Electron affinity and ionisation energy for a set of films with (100) faces

The table lists the electron affinity and ionisation energy of 7 films with (100) faces, calculated with MS2 in GPAW. All structures had been relaxed with PBE prior to these calculations.

```
crystal          crystal structure              film  electron affinity (eV)  ionisation energy (eV)
AlGa2SbAs2(100)              I-4m2             4.2 Å                     3.9                     5.1
NaAlGe(100)                 P4/nmm             8.4 Å                     3.2                     3.2
Al4GaAs2P3(100)               Imm2             7.9 Å                     4.2                     5.8
GaPO4(100)                     I-4            10.0 Å                     5.2                     8.6
Na3PSe4(100)               P-42_1c            11.1 Å                     3.7                     5.7
Ga2AsP(100)                 Pmn2_1             5.9 Å                     4.5                     5.7
Si2Ge(100)                    C2/m  11.8 Å, H-capped                     3.5                     4.9
```

In most cases the electron affinity is larger where the ionisation energy is higher. Compared with Ga2AsP(100), Al4GaAs2P3(100) has a higher ionisation energy (5.8 eV against 5.7 eV), while its electron affinity is smaller (4.2 eV against 4.5 eV).